Computed density and volume per atom for a set of crystals that contain tellurium

I calculated the density and volume per atom of 7 crystals that contain tellurium with rev-vdW-DF2, using Quantum ESPRESSO 7.5, and the values are collected below. Only the mean atomic mass is not a calculated quantity here, since it follows from the formula.

```
crystal      structure  density (g/cm³)  mean atomic mass (u)  volume per atom (Å³)
ReTeS            P-6m2              9.1                115.29                 21.15
ZnSnTe2          P-6m2              4.8                109.82                 37.66
TaPtTe5           Cmcm              8.5                144.86                 28.25
GaTe       zinc blende              4.6                 98.66                 35.52
TiTeSe           P-6m2              5.7                 84.81                 24.61
Mo3Te2Se4        P-3m1              7.2                 95.44                 22.03
Al2Ge2Te5        P-3m1              5.7                 93.02                 27.14
```

At the top of the range in volume per atom is ZnSnTe2 with 37.66 Å³, at the bottom ReTeS with 21.15 Å³. Broadly, the density falls as the volume per atom rises across the table, though not in every case. This does not hold for TaPtTe5 and TiTeSe. With 28.25 Å³ against 24.61 Å³, TaPtTe5 has the larger volume per atom, yet its density is higher: 8.5 g/cm³ against 5.7 g/cm³. Since density is the mean atomic mass divided by the volume per atom, TaPtTe5 can be denser than TiTeSe despite its larger volume per atom. Its atoms are heavier on average, 144.86 u against 84.81 u.